## Computed ionisation energy, electron affinity and band gap of films with (11-20) faces

For 8 films with (11-20) faces I computed ionisation energy, electron affinity and band gap at the r2SCAN+D3(BJ) level in the unnamed code. The table gives the values. For the structures, I used those obtained earlier by relaxation with r2SCAN.

| crystal | crystal structure | film | ionisation energy (eV) | electron affinity (eV) | band gap (eV) |
|---|---|---|---|---|---|
| ScGa3C3(11-20) | P-6m2 | 8.6 Å | 4.0 | 3.45 | 0.55 |
| Ga3InSb2As2(11-20) | P3m1 | 10.7 Å | 4.9 | 4.01 | 0.89 |
| In3AsP2(11-20) | P3m1 | 6.4 Å | 5.3 | 4.46 | 0.87 |
| In5P3N2(11-20) | R3m | 7.8 Å | 5.4 | 4.50 | 0.88 |
| Zn5Te4Se(11-20) | R3m | 8.5 Å | 5.5 | 3.31 | 2.24 |
| ZnCdTe2(11-20) | P3m1 | 6.6 Å | 5.7 | 3.39 | 2.31 |
| ZnCdSeS(11-20) | R3m | 10.0 Å | 6.0 | 4.01 | 1.98 |
| Zn2Cd3Se2S3(11-20) | R3m | 8.1 Å | 6.1 | 3.98 | 2.14 |

Of all the crystals, ZnCdTe2(11-20) has the largest band gap, at 2.31 eV, and ScGa3C3(11-20) has the smallest, at 0.55 eV. Crystals with a higher ionisation energy mostly have a larger band gap as well.

This does not hold for ZnCdSeS(11-20) and Zn5Te4Se(11-20). Although ZnCdSeS(11-20) has the higher ionisation energy (6.0 eV against 5.5 eV), its band gap of 1.98 eV is smaller than that of Zn5Te4Se(11-20), 2.24 eV. Likewise, Zn2Cd3Se2S3(11-20) does not follow the tendency when compared with ZnCdTe2(11-20). With 6.1 eV it has the higher ionisation energy (against 5.7 eV for ZnCdTe2(11-20)), while its band gap is smaller than that of ZnCdTe2(11-20), at 2.14 eV versus 2.31 eV. The 4 crystals that contain zinc have a mean band gap of 2.17 eV. The others have a mean of 0.80 eV.